Each row gives the minimum direct gap and surface energy of one of 8 films that contain lanthanum, as calculated with PBEsol in the unnamed code.

```
crystal          crystal structure    film  minimum direct gap (eV)  surface energy (J/m²)
La2SbTe3(100)               P4/nmm   8.8 Å                    0.313                    0.7
LaYO3(10-10)                   R32   5.2 Å                    2.321                    1.1
LaLuY2O6(11-20)               P3m1   5.5 Å                    2.736                    1.4
La2ScInO6(010)              P2_1/c  11.7 Å                    2.960                    1.1
La2O3(11-20)                 P-3m1   3.9 Å                    3.119                    0.9
KLaTiO4(100)                P4/nmm   3.8 Å                    3.705                    0.7
KLaHf2O6(100)                I-42m   5.7 Å                    3.876                    1.0
LaTaO4(110)                 Cmc2_1  11.4 Å                    3.979                    0.9
```

Here surface energy and minimum direct gap vary without a clear connection.